So far, 14 crystals with the zinc-blende structure have been calculated with PBE0 in Quantum ESPRESSO, and their band gaps are listed in the table. All structures come from an earlier relaxation with PBEsol. The column of mean atomic masses follows from each formula and needs no calculation.

| crystal | mean atomic mass (u) | band gap (eV) |
|---|---|---|
| MgS | 28.18 | 5.24 |
| CdS | 72.23 | 2.70 |
| AgBr | 93.89 | 2.99 |
| CsBr | 106.41 | 5.83 |
| CuBr | 71.72 | 2.93 |
| RbBr | 82.69 | 5.90 |
| BN | 12.41 | 6.61 |
| TiC | 29.94 | 1.79 |
| ZnO | 40.69 | 3.00 |
| BeS | 20.54 | 4.80 |
| ZnS | 48.72 | 4.07 |
| CdO | 64.20 | 1.48 |
| MgO | 20.15 | 5.90 |
| BP | 20.89 | 2.64 |

For band gap, the range runs from 1.48 eV for CdO up to 6.61 eV for BN. Across these crystals, mean atomic mass does not follow band gap in any obvious way. Although CsBr and MgO have nearly the same band gap (5.83 eV and 5.90 eV), their mean atomic masses differ clearly, at 106.41 u and 20.15 u.